Calculated values of the density, volume per atom, minimum optical phonon frequency and maximum zone-centre phonon frequency without LO shift are presented for 19 crystals of four elements. The calculations were carried out with MACE 0.3.16 at the MACE-MPA-0 level.

| crystal | structure | density (g/cm³) | volume per atom (Å³) | min. optical phonon at Γ (cm⁻¹) | max. phonon at Γ, no LO shift (cm⁻¹) |
|---|---|---|---|---|---|
| TiSi2GeO8 | P-1 | 4.7 | 9.0 | 168 | 854 |
| SrLaAlO4 | I4mm | 5.8 | 12.9 | 110 | 617 |
| Al3NiCuRu | Amm2 | 6.3 | 13.3 | 103 | 351 |
| YSc3In2N6 | Cm | 6.0 | 12.5 | 100 | 571 |
| Fe2Co4SiSb | R-3m | 8.5 | 12.1 | 98 | 355 |
| Fe3Ni4Pd4Pt | Pmm2 | 10.6 | 13.3 | 78 | 243 |
| SrZn2AsP | P3m1 | 4.9 | 22.0 | 73 | 254 |
| Cr2PdRuP4 | P-3m1 | 6.9 | 13.2 | 62 | 306 |
| Ga3CuP2Se2 | P-4m2 | 4.7 | 21.8 | 55 | 338 |
| GaIn2Sb2As | P3m1 | 5.4 | 31.9 | 38 | 200 |
| Ba8Sb2AsP | Amm2 | 4.9 | 40.5 | -28 | 133 |
| HfNb2Pb3O9 | Cmmm | 8.9 | 14.1 | -60 | 635 |
| Nb2SnPb3O9 | P4/mmm | 8.5 | 14.0 | -66 | 601 |
| La2ScFeSe6 | Fm-3m | 6.0 | 23.8 | -108 | 288 |
| SrTi2SnSe6 | P4/mmm | 5.2 | 24.7 | -112 | 219 |
| Ca2NbRuO6 | P4/mmm | 4.8 | 12.8 | -121 | 687 |
| K2MgSiO4 | F-43m | 2.3 | 17.2 | -162 | 947 |
| Li2GaRhO4 | P-3m1 | 4.4 | 11.9 | -167 | 818 |
| Ta2Al3N3O4 | I-4m2 | 6.3 | 12.0 | -291 | 939 |

Across the table, the maximum zone-centre phonon frequency without LO shift spans from 133 cm⁻¹ in Ba8Sb2AsP up to 947 cm⁻¹ in K2MgSiO4. On the whole, the data show an inverse tendency, with a smaller volume per atom mostly found alongside a higher maximum zone-centre phonon frequency without LO shift.

One exception is K2MgSiO4 relative to Fe2Co4SiSb. The maximum zone-centre phonon frequency without LO shift is 947 cm⁻¹ for K2MgSiO4 and 355 cm⁻¹ for Fe2Co4SiSb, but the volume per atom of K2MgSiO4, 17.2 Å³, is larger than the 12.1 Å³ of Fe2Co4SiSb. The 8 crystals that contain oxygen have a mean maximum zone-centre phonon frequency without LO shift of 762 cm⁻¹, compared with 296 cm⁻¹ for the remainder.

Phonon frequencies reported as negative correspond to imaginary modes, and such modes signify that the structure is unstable in this configuration. It should be borne in mind that such calculations cannot show whether every crystal considered here can be made, and some are purely hypothetical.